# Calculated layer spacing and interlayer binding energy of sheets that contain indium

This table collects PBE+D3(BJ) results for the layer spacing and interlayer binding energy of 9 sheets that contain indium. I performed the calculations with GPAW 26.7.0.

| crystal | form | layer spacing (Å) | binding energy of the two layers (J/m²) |
|---|---|---|---|
| InPN2 | turned 180°, N over a hollow | 7.2195 | 0.3590 |
| YInCl2 | turned 180°, Cl over In | 9.0285 | 0.2533 |
| GaInSeS | turned 180°, Se over In | 8.0690 | 0.2873 |
| GaInTeSe | turned 180°, Se over Te | 9.1174 | 0.1925 |
| In2TeSe | turned 180°, Se over Te | 9.3431 | 0.1852 |
| InBiPBr | turned 180°, Bi over In | 7.9880 | 0.4555 |
| AlInO3 | turned 180°, O over a deeper O | 7.3672 | 0.3896 |
| InS | turned 180°, S over a hollow | 8.0220 | 0.2887 |
| GaInSe2 | turned 180°, Se over Se | 8.8669 | 0.1946 |

I observe a tendency for the interlayer binding energy to decrease as the layer spacing increases, with some exceptions. An exception is found for InBiPBr and InPN2: the layer spacing of InBiPBr is larger (7.9880 Å against 7.2195 Å), yet its interlayer binding energy is higher (0.4555 J/m² against 0.3590 J/m²).